## Current results on density and density of states near the Fermi level for crystals that contain cadmium

This report covers 15 crystals that contain cadmium. For each of them I calculated the density and density of states near the Fermi level with PBEsol in Quantum ESPRESSO 7.5, and the table gives the values.

```
crystal	structure	density (g/cm³)	DOS within 0.2 eV of the Fermi level (states/eV per atom)
Cd3SnTe4	P4/mmm	7.19	0.3
Cd5Sn	R32	8.60	0.4
Sr2CdWS6	I4/m	4.94	0.2
CdTiO3	cubic perovskite	6.11	0.0
MgCdAuSn	F-43m	9.12	0.5
Y2Al3Cd3	P-6m2	5.27	0.6
CdHgS2	P4/mmm	7.81	0.3
BaLaCd4	F-43m	7.60	0.7
Cd4Te3S	Pm-3m	7.06	0.4
Li4CdAu2Sn	R3m	8.20	0.2
SrCd2Ge2	I4/mmm	6.57	0.4
LiCd2Ge	F-43m	6.69	0.4
CsCdH3	cubic perovskite	5.44	0.1
CdPbTeSe	Amm2	7.64	0.1
Mg2CdBi2	P-3m1	6.81	0.3
```

- In this table, the density and the density of states near the Fermi level show no clear connection.
- The mean density differs between the two groups, at 8.28 g/cm³ for the 4 crystals that contain tin and 6.54 g/cm³ for all others.
- I compared BaLaCd4 and CdPbTeSe, whose density is almost the same at 7.60 g/cm³ and 7.64 g/cm³. Their density of states near the Fermi level, however, is clearly different, 0.7 states/eV per atom for the first and 0.1 states/eV per atom for the second.